Calculations with PBE in GPAW yielded the mean nearest-neighbour distance, electron affinity and band gap of 12 films that contain indium, which are listed below.

```
crystal          crystal structure    film  mean nearest-neighbour distance (Å)  electron affinity (eV)  band gap (eV)
CuInS2(11-20)                 P3m1   3.9 Å                                 2.30                     4.1          1.067
Al2In2BP5(010)                  Cm   3.8 Å                                 2.19                     3.8          1.846
Ga2InAs3(100)                I-4m2   4.2 Å                                 2.48                     3.9          1.166
GaInAs2(11-20)                 R3m   4.2 Å                                 2.49                     3.7          1.543
Ga2In3As5(010)                  Cm   4.2 Å                                 2.52                     3.7          1.495
YScInN3(010)                  Imm2   9.5 Å                                 2.27                     2.6          1.288
In3AsP2(010)                  Imm2  19.2 Å                                 2.58                     4.4          0.573
In2S3(10-11)                  R-3c  11.0 Å                                 2.51                     5.4          0.885
InBP2(11-20)                   R3m   7.4 Å                                 2.10                     4.4          0.598
Al2InSb3(11-20)               P3m1   4.5 Å                                 2.68                     3.7          1.336
InP(110)               zinc blende   8.4 Å                                 2.55                     4.0          1.225
AlInP2(11-20)                  R3m   4.1 Å                                 2.37                     3.7          2.072
```

Crystals with a larger band gap tend to have a smaller electron affinity. Not all crystals follow this pattern. The band gap is larger for Al2In2BP5(010) (1.846 eV) than for YScInN3(010) (1.288 eV), whereas the electron affinity of Al2In2BP5(010) (3.8 eV) is larger than that of YScInN3(010) (2.6 eV). The electron affinity ranges from 2.6 eV for YScInN3(010) to 5.4 eV for In2S3(10-11).